Calculated mean nearest-neighbour distance, Drude plasma energy and formation energy: crystals of two elements

Calculations with PBEsol in the unnamed plane-wave code gave mean nearest-neighbour distance, Drude plasma energy and formation energy for 17 crystals of two elements. The table collects the results.

```
crystal	structure	mean nearest-neighbour distance (Å)	Drude plasma energy (eV)	formation energy (eV/atom)
TiPt3	Cu3Au type	2.757	2.57	-0.8853
LaAu	Cmcm	3.107	4.00	-0.7881
TiPd3	Cu3Au type	2.735	2.63	-0.6771
TaNi2	I4/mmm	2.569	4.24	-0.3496
MgAu2	cubic Laves	2.873	5.16	-0.3205
NiSn	NiAs type	2.550	7.02	-0.3049
TaCo3	Cu3Au type	2.538	4.41	-0.2757
SrCd4	I4/mmm	2.948	6.41	-0.2428
ZnAu	CsCl type	2.709	9.48	-0.2240
LaCu2	P6/mmm	2.678	5.24	-0.1685
HfW2	cubic Laves	2.820	4.74	-0.1577
Al3Mo2	I4/mmm	2.636	4.35	-0.0873
Nb2W3	I4/mmm	2.753	7.31	-0.0527
IrRu	WC type	2.665	8.12	-0.0267
InCu2	P4/nmm	2.558	9.29	0.0450
InSb	CsCl type	3.229	9.84	0.0914
MoSb	WC type	2.710	4.44	0.2118
```

Of the crystals in the table, InSb has the highest Drude plasma energy, at 9.84 eV. The lowest Drude plasma energy belongs to TiPt3, at 2.57 eV. In most pairs of crystals, the one with the higher formation energy also has the higher Drude plasma energy. Compare MoSb with ZnAu. The formation energy of MoSb is higher: 0.2118 eV/atom against -0.2240 eV/atom. The Drude plasma energy of MoSb is lower: 4.44 eV against 9.48 eV.